**Worked example on point defects in crystals that contain antimony: density of states near the Fermi level and defect formation energy**

The values in the table were not taken from experiment but calculated with rev-vdW-DF2 in Quantum ESPRESSO: they gave the density of states near the Fermi level and defect formation energy of 7 point defects in crystals that contain antimony.

\begin{tabular}{lrrrr}
\hline
crystal & crystal structure & defect & DOS within 0.4 eV of the Fermi level (states/eV per atom) & defect formation energy (eV) \\
\hline
PtGeSb2Te5 & P3m1 & Ge vacancy, cell of 35 atoms & 0.50 & -0.35 \\
GaGe2SbTe5 & P3m1 & Ge vacancy (site 2 of 2), cell of 35 atoms & 0.38 & 0.37 \\
ZrWSb2Cl2 & P-6m2 & F interstitial, cell of 25 atoms & 0.46 & -2.66 \\
Ni2SbTe2 & P6\_3/mmc & H interstitial, cell of 31 atoms & 0.53 & 0.79 \\
ScGeSbSe4 & R3m & Se vacancy (next to 3 Ge), cell of 27 atoms & 0.36 & 2.42 \\
AlBiSb2Te5 & P3m1 & Te-on-Bi antisite, cell of 36 atoms & 0.39 & 0.49 \\
GaBSbN & R3m & B vacancy, cell of 27 atoms & 0.12 & -0.24 \\
\hline
\end{tabular}

Of all entries, the H interstitial in Ni2SbTe2 had the highest density of states near the Fermi level (0.53 states/eV per atom) and the B vacancy in GaBSbN the lowest density of states near the Fermi level (0.12 states/eV per atom). We found no clear connection between defect formation energy and density of states near the Fermi level among these crystals. Taking only the 4 crystals that contain tellurium, we obtained a mean density of states near the Fermi level of 0.45 states/eV per atom, compared with 0.31 states/eV per atom for all others. The defects carried no charge. Their energies assumed that atoms were exchanged with the pure elements.